### Computed change in volume per atom and distance to the site's neighbours across point defects in crystals that contain caesium

The following values of change in volume per atom and distance to the site's neighbours were calculated for 7 point defects in crystals that contain caesium with CHGNet 0.3.0, using the chgnet package.

| crystal | crystal structure | defect | change in volume (%) | mean distance to neighbours (Å) |
|---|---|---|---|---|
| CsKMnH6 | F-43m | Cr-doped, cell of 36 atoms | 1.15 | 1.6305 |
| Cs2GeCl6 | Fm-3m | Zr-doped, cell of 36 atoms | 1.15 | 2.4925 |
| Cs2TiPCl | P-6m2 | As-doped, cell of 35 atoms | 0.30 | 2.5634 |
| Cs2CdPbCl6 | P4/mmm | Se-doped, cell of 40 atoms | 0.36 | 2.7379 |
| Cs3BrCl2 | P-3m1 | O-doped, cell of 24 atoms | -4.81 | 3.1776 |
| CsK3Br4 | Im-3m | 25% Se | -1.73 | 3.5741 |
| CsMnI3 | P6_3/mmc | K-doped, cell of 30 atoms | -1.10 | 4.2014 |

Of the crystals listed, K-doped CsMnI3 has the largest distance to the site's neighbours (4.2014 Å) and Cr-doped CsKMnH6 the smallest distance to the site's neighbours (1.6305 Å). In most cases, a larger distance to the site's neighbours goes with a smaller change in volume per atom. The tendency does not hold for K-doped CsMnI3 and O-doped Cs3BrCl2. The distance to the site's neighbours of K-doped CsMnI3 is larger, 4.2014 Å against 3.1776 Å, but its change in volume per atom, -1.10 %, is larger than that of O-doped Cs3BrCl2, -4.81 %.